## Crystals of two elements: density of states near the Fermi level and Fermi velocity

The table lists density of states near the Fermi level and Fermi velocity for 8 crystals of two elements, calculated with optB86b-vdW in VASP. Structures used here come from an earlier relaxation with PBEsol. The column for mean atomic mass is computed from the formula alone.

| crystal | structure | mean atomic mass (u) | DOS within 0.2 eV of the Fermi level (states/eV per atom) | mean Fermi velocity (×10⁵ m/s) |
|---|---|---|---|---|
| WMo | Cmmm | 139.90 | 0.5 | 7.8 |
| TiIr | Pmma | 120.04 | 0.9 | 4.1 |
| TiTa | Cmmm | 114.41 | 1.7 | 3.7 |
| InPd | CsCl type | 110.62 | 0.4 | 10.2 |
| WB | Cmcm | 97.33 | 0.4 | 6.7 |
| CoRu | Cmcm | 80.00 | 1.3 | 2.5 |
| FeNi | P4/mmm | 57.27 | 0.7 | 4.5 |
| ScS | rock salt | 38.51 | 0.5 | 7.4 |

The data show a tendency for Fermi velocity to decrease as density of states near the Fermi level increases: entries with a higher density of states near the Fermi level mostly have a lower Fermi velocity. WMo and WB do not follow this tendency. WMo has the higher density of states near the Fermi level (0.5 states/eV per atom against 0.4 states/eV per atom), but its Fermi velocity is higher (7.8 ×10⁵ m/s against 6.7 ×10⁵ m/s).